# Density of states near the Fermi level, substitution energy and maximum atomic spin moment, computed for iron-doped crystals

The following table gives density of states near the Fermi level, substitution energy and maximum atomic spin moment for 14 iron-doped crystals, as calculated by VASP at the PBE level.

| crystal | crystal structure | defect | DOS within 0.4 eV of the Fermi level (states/eV per atom) | substitution energy (eV) | max. spin moment of an atom (μB) |
|---|---|---|---|---|---|
| Co3RuSi3Ge | R3 | Fe-doped, cell of 32 atoms | 0.54 | 0.2 | 0.7 |
| PtTeSe | P-3m1 | Fe-doped, cell of 24 atoms | 0.45 | 0.8 | 1.0 |
| Mn2AlB2 | Cmmm | Fe-doped, cell of 25 atoms | 0.55 | 0.2 | 1.3 |
| AlNi | R-3m | Fe-doped, +1.6% biaxial strain in the (0001) plane, cell of 32 atoms | 0.53 | 0.7 | 1.9 |
| TaRu3 | Cu3Au type | Fe-doped, cell of 32 atoms | 1.11 | 0.2 | 2.0 |
| LiPd2Sn | Heusler | Fe-doped, cell of 32 atoms | 0.43 | 1.6 | 2.2 |
| HfNbAl6 | C2/m | Fe-doped, cell of 24 atoms | 0.39 | 1.0 | 2.3 |
| AlCu | C2/m | Fe-doped, cell of 30 atoms | 0.30 | 1.1 | 2.5 |
| Li9Al4 | C2/m | Fe-doped, cell of 26 atoms | 0.40 | 1.8 | 2.7 |
| AlAgRhRu | F-43m | Fe-doped, cell of 32 atoms | 1.08 | −0.3 | 2.9 |
| Ni3Pt2 | C2/m | Fe-doped, cell of 30 atoms | 1.39 | −0.4 | 3.0 |
| ZrTi2N3 | P-3m1 | Fe-doped, cell of 24 atoms | 0.40 | 3.8 | 3.1 |
| Al3PN2 | P3m1 | Fe-doped, cell of 36 atoms | 0.13 | 2.3 | 3.3 |
| CoNi3O4 | Cmmm | Fe-doped, cell of 32 atoms | 0.79 | −0.8 | 3.8 |

Of all entries, Fe-doped Ni3Pt2 has the highest density of states near the Fermi level, at 1.39 states/eV per atom, and Fe-doped Al3PN2 the lowest, at 0.13 states/eV per atom. In most cases, the higher the substitution energy, the lower the density of states near the Fermi level.

One exception: substitution energy is 3.8 eV for Fe-doped ZrTi2N3 and 1.1 eV for Fe-doped AlCu, while density of states near the Fermi level is 0.40 states/eV per atom for Fe-doped ZrTi2N3 and 0.30 states/eV per atom for Fe-doped AlCu, so the density of states near the Fermi level of Fe-doped ZrTi2N3 is higher despite its higher substitution energy. Likewise, Fe-doped TaRu3 (substitution energy 0.2 eV, density of states near the Fermi level 1.11 states/eV per atom) and Fe-doped CoNi3O4 (substitution energy −0.8 eV, density of states near the Fermi level 0.79 states/eV per atom) do not follow the tendency: Fe-doped TaRu3 has the higher substitution energy, but its density of states near the Fermi level is higher. For the 3 entries that contain ruthenium, the mean density of states near the Fermi level is 0.91 states/eV per atom. It is 0.52 states/eV per atom for all other entries.

The defects are neutral. Their energies refer to atoms exchanged with the pure elements.